Density, mean nearest-neighbour distance and formation energy for a set of crystals of four elements

The table lists the density, mean nearest-neighbour distance and formation energy of 9 crystals of four elements, calculated with PBEsol in VASP. The column of mean atomic mass follows from composition alone.

\begin{tabular}{lrrrrr}
\hline
crystal & structure & density (g/cm³) & mean nearest-neighbour distance (Å) & mean atomic mass (u) & formation energy (eV/atom) \\
\hline
AlGaCu10Hg4 & Cmmm & 11.391 & 2.556 & 95.91 & 0.004 \\
GaIn4As4N & I-4m2 & 5.808 & 2.461 & 84.27 & -0.078 \\
AlGa3In2As6 & Cm & 5.171 & 2.481 & 76.28 & -0.263 \\
Ge4SnSe4S & C2/m & 5.717 & 2.734 & 75.72 & -0.267 \\
AlAuIr3B7 & Pm & 11.506 & 2.006 & 73.02 & 0.044 \\
Cu8Te3SeS4 & Cmm2 & 6.551 & 2.370 & 68.65 & 0.118 \\
AlIn4BN6 & P3m1 & 6.131 & 1.949 & 48.43 & -0.152 \\
YGa4InN6 & P3m1 & 6.011 & 1.980 & 47.22 & -0.570 \\
SrY2B2O7 & R32 & 3.061 & 1.640 & 33.25 & -3.013 \\
\hline
\end{tabular}

Where the formation energy is higher, the density is usually higher as well. AlGa3In2As6 and YGa4InN6 run against this tendency: AlGa3In2As6 has the higher formation energy (-0.263 eV/atom against -0.570 eV/atom), yet its density is lower (5.171 g/cm³ against 6.011 g/cm³). Crystals that contain aluminium, 4 in number, average a density of 8.550 g/cm³. The rest average 5.430 g/cm³. The density ranges from 3.061 g/cm³ for SrY2B2O7 to 11.506 g/cm³ for AlAuIr3B7.